Band gap, density and mean nearest-neighbour distance for crystals of space group Pnnm that contain nitrogen

This table holds calculated band gap, density and mean nearest-neighbour distance for 7 crystals of space group Pnnm that contain nitrogen. The method was PBE, and the program was VASP 6.6.1. The column of mean atomic mass needs no calculation. The formula fixes it.

| crystal | band gap (eV) | density (g/cm³) | mean atomic mass (u) | mean nearest-neighbour distance (Å) |
|---|---|---|---|---|
| La4Te3N2 | 0.711 | 5.89 | 107.4 | 2.70 |
| La4Se3N2 | 1.133 | 5.76 | 91.2 | 2.62 |
| La4S3N2 | 1.182 | 5.23 | 75.5 | 2.57 |
| La4N2O3 | 1.752 | 6.58 | 70.2 | 2.41 |
| Nb2CN | 0.000 | 8.03 | 53.0 | 2.21 |
| NbMoN2 | 0.000 | 8.59 | 54.2 | 2.20 |
| WMoN2 | 0.000 | 12.58 | 77.0 | 2.18 |

Of all entries, La4Te3N2 shows the largest mean nearest-neighbour distance, 2.70 Å. At the other end is WMoN2, with 2.18 Å. In most cases, where the density is higher, the mean nearest-neighbour distance is smaller. La4Te3N2 goes against this. Its density is higher than that of La4S3N2 (5.89 g/cm³ against 5.23 g/cm³). Yet its mean nearest-neighbour distance is larger (2.70 Å against 2.57 Å). La4S3N2 2.57 Å, La4Se3N2 2.62 Å, La4Te3N2 2.70 Å. Here one element moves down its group, and the mean nearest-neighbour distance rises each time.